For 19 crystals that contain sulfur, the elastic constant C11 and Debye temperature were computed with MACE-MPA-0. The program used was MACE. The table summarises the results.

```json
[
  {"crystal": "TaS (I4_1md)", "C11 (GPa)": 480.06, "elastic Debye temperature (K)": 426.12},
  {"crystal": "LuS (rock salt)", "C11 (GPa)": 246.97, "elastic Debye temperature (K)": 288.24},
  {"crystal": "GeS (rock salt)", "C11 (GPa)": 156.29, "elastic Debye temperature (K)": 334.49},
  {"crystal": "AlGa3S6 (R3)", "C11 (GPa)": 141.14, "elastic Debye temperature (K)": 312.68},
  {"crystal": "MgS (rock salt)", "C11 (GPa)": 131.50, "elastic Debye temperature (K)": 546.54},
  {"crystal": "ZnBeS2 (P3m1)", "C11 (GPa)": 128.91, "elastic Debye temperature (K)": 440.42},
  {"crystal": "ZnCr4FeS8 (F-43m)", "C11 (GPa)": 99.62, "elastic Debye temperature (K)": 367.04},
  {"crystal": "GaTlCu2S4 (I-42m)", "C11 (GPa)": 84.18, "elastic Debye temperature (K)": 256.76},
  {"crystal": "Zn2Cd2HgS5 (R3m)", "C11 (GPa)": 83.18, "elastic Debye temperature (K)": 225.52},
  {"crystal": "Li4CS6O (P31m)", "C11 (GPa)": 82.52, "elastic Debye temperature (K)": 415.91},
  {"crystal": "Mg2HgSeS2 (P3m1)", "C11 (GPa)": 75.10, "elastic Debye temperature (K)": 210.34},
  {"crystal": "ScInS2 (R3m)", "C11 (GPa)": 73.56, "elastic Debye temperature (K)": 267.75},
  {"crystal": "ZrSn3S8 (R-3m)", "C11 (GPa)": 72.91, "elastic Debye temperature (K)": 269.85},
  {"crystal": "MgHg3S3O (P3m1)", "C11 (GPa)": 69.50, "elastic Debye temperature (K)": 163.97},
  {"crystal": "Cd4HgSe2S3 (R3m)", "C11 (GPa)": 67.43, "elastic Debye temperature (K)": 172.13},
  {"crystal": "Cu4Te2SeS (P3m1)", "C11 (GPa)": 66.83, "elastic Debye temperature (K)": 171.92},
  {"crystal": "Mn4Te2SeS (R3m)", "C11 (GPa)": 60.07, "elastic Debye temperature (K)": 203.03},
  {"crystal": "CaCdHg6S8 (P-42m)", "C11 (GPa)": 55.34, "elastic Debye temperature (K)": 159.18},
  {"crystal": "LiInS (P4/mmm)", "C11 (GPa)": 43.52, "elastic Debye temperature (K)": 185.93}
]
```

The table suggests a connection between Debye temperature and elastic constant C11. Crystals with a higher Debye temperature usually show a higher elastic constant C11 as well. The trend does not hold for ZnBeS2 and LuS. Although the Debye temperature of ZnBeS2 is higher (440.42 K compared with 288.24 K), its elastic constant C11 of 128.91 GPa is lower than the 246.97 GPa of LuS.

Among these crystals, the Debye temperature is highest for MgS and lowest for CaCdHg6S8, with values of 546.54 K and 159.18 K respectively. Averaged over the 5 crystals that contain mercury, the Debye temperature comes to 186.23 K, compared with 320.48 K for the others.